### Crystals that contain zirconium, calculated density and volume per atom

The table below lists density and volume per atom for 16 crystals that contain zirconium, calculated with PBE in the unnamed plane-wave code. The mean atomic mass needs no calculation. It is fixed by the formula.

| crystal | density (g/cm³) | mean atomic mass (u) | volume per atom (Å³) |
|---|---|---|---|
| ZrH2 (fluorite) | 5.578 | 31 | 9.3 |
| ZrAl3N4 (Cmmm) | 4.947 | 29 | 9.6 |
| ZrAl2N3 (P3m1) | 4.207 | 31 | 12.3 |
| Mg3ZrN3 (P-62m) | 3.656 | 29 | 13.4 |
| Li2ZrP2 (I4/mmm) | 3.746 | 33 | 14.8 |
| ZrRuSi4 (P6/mmm) | 5.655 | 51 | 14.9 |
| ZrSi7 (P4/mmm) | 3.917 | 36 | 15.2 |
| ZrSi2 (cubic Laves) | 5.250 | 49 | 15.5 |
| ZrSi2 (P6/mmm) | 4.868 | 49 | 16.8 |
| Zr2C (R-3m) | 6.222 | 65 | 17.3 |
| Zr3Mn (Cu3Au type) | 6.510 | 82 | 21.0 |
| Zr5Cl (P-6m2) | 6.209 | 82 | 21.9 |
| Zr4Cl (Pm-3m) | 5.899 | 80 | 22.5 |
| Na3ZrB (P6_3/mmc) | 2.393 | 34 | 23.7 |
| Sc3Zr (P6_3/mmc) | 3.892 | 57 | 24.1 |
| ZrPdTe3 (R-3) | 7.001 | 116 | 27.5 |

Of all entries, ZrPdTe3 shows the largest volume per atom and ZrH2 the smallest: 27.5 Å³ against 9.3 Å³. Mean atomic mass and volume per atom tend to rise together: where mean atomic mass is higher, volume per atom is usually larger. Compare ZrRuSi4 and Na3ZrB: ZrRuSi4 has the higher mean atomic mass (51 u, 34 u), yet its volume per atom of 14.9 Å³ is smaller than that of Na3ZrB, 23.7 Å³.